Computed minimum direct gaps of crystals of space group P6_3/mmc

Calculations with HSE06+D3(BJ) in VASP 6.6.1 supplied the minimum direct gaps shown here for 6 crystals of space group P6_3/mmc. All crystal structures had been relaxed with PBE before these calculations. Unlike the other columns, the mean atomic mass comes directly from the formula, not from calculation.

```
crystal  mean atomic mass (u)  minimum direct gap (eV)
AlInO3                   38.0                    4.102
LiAgF2                   38.2                    3.954
GaCuO2                   41.3                    3.525
AlInS3                   47.6                    1.996
Li3Bi                    57.4                    1.372
GaInS3                   56.1                    0.686
```

At 4.102 eV, the minimum direct gap of AlInO3 is the largest listed. GaInS3 sits at the other end with 0.686 eV. Across the table, minimum direct gap mostly falls as mean atomic mass increases, so a higher mean atomic mass tends to mean a smaller minimum direct gap. Li3Bi and GaInS3 run against this tendency: Li3Bi has the higher mean atomic mass of the two (57.4 u against 56.1 u), yet its minimum direct gap is larger (1.372 eV against 0.686 eV).